Results for crystals that contain barium: minimum optical phonon frequency, elastic constant C33 and bulk modulus

The table lists the minimum optical phonon frequency, elastic constant C33 and bulk modulus of 8 crystals that contain barium, calculated with PBEsol in VASP.

| crystal | min. optical phonon at Γ (cm⁻¹) | C33 (GPa) | bulk modulus (GPa) |
|---|---|---|---|
| Ba2HfPbO6 (I4/m) | 21 | 266.8 | 143.19 |
| BaPd5 (P6/mmm) | 59 | 226.8 | 122.54 |
| BaHgF4 (R-3m) | 48 | 109.2 | 76.83 |
| BaSnS2 (R-3m) | 40 | 77.9 | 52.88 |
| BaTiTe3 (P3m1) | 62 | 55.6 | 42.20 |
| BaLi4P2 (I4_1/amd) | 32 | 71.2 | 29.63 |
| BaICl (P4/nmm) | 51 | 49.6 | 29.18 |
| BaMgGa (P4/nmm) | 68 | 34.5 | 26.72 |

A higher elastic constant C33 mostly goes with a higher bulk modulus. The tendency does not hold for BaLi4P2 compared with BaTiTe3. With elastic constant C33 values of 71.2 GPa and 55.6 GPa, their bulk moduli are 29.63 GPa and 42.20 GPa, so the bulk modulus of BaLi4P2 is lower. The highest bulk modulus in the table is found for Ba2HfPbO6 (143.19 GPa), the lowest for BaMgGa (26.72 GPa).